Mean nearest-neighbour distance and surface energy for a set of films with (010) faces that contain arsenic

The following table collects calculated values of the mean nearest-neighbour distance and surface energy for 13 films with (010) faces that contain arsenic. Each value was obtained with PET-OMAD-S, as implemented in UPET 0.3.1.

```
crystal           crystal structure    film  mean nearest-neighbour distance (Å)  surface energy (J/m²)
GaAlAs2(010)                 Pmc2_1   6.9 Å                                 2.41                    0.7
GaIn3As4(010)                    Cm  10.6 Å                                 2.54                    0.5
Nb6AsP5(010)                   Imm2   5.0 Å                                 2.47                    3.0
GaInSbAs(010)                  Pmm2  11.0 Å                                 2.60                    0.5
Ga4SbAs2P(010)                   Cm   8.2 Å                                 2.41                    0.6
Ga4InAs2P3(010)                  Cm   5.9 Å                                 2.38                    0.7
Al2Ga2InAs5(010)                 Cm   4.1 Å                                 2.43                    0.6
Nb2As3P(010)                     Cm  10.0 Å                                 2.54                    1.7
LiAsSe2(010)                     Cc  10.8 Å                                 2.45                    0.2
AlGaIn4As6(010)                  Cm   6.3 Å                                 2.54                    0.6
Al5InAs6(010)                    Cm   6.1 Å                                 2.46                    0.8
Nb2AsP(010)                    Imm2   5.1 Å                                 2.50                    2.6
Ga3SbAs2(010)                  Imm2   6.3 Å                                 2.49                    0.7
```

Knowing the mean nearest-neighbour distance of a crystal in this table says little about its surface energy. The 3 crystals that contain niobium have a mean surface energy of 2.4 J/m². For the others, the mean is 0.6 J/m². The surface energy ranges from 0.2 J/m² for LiAsSe2(010) to 3.0 J/m² for Nb6AsP5(010).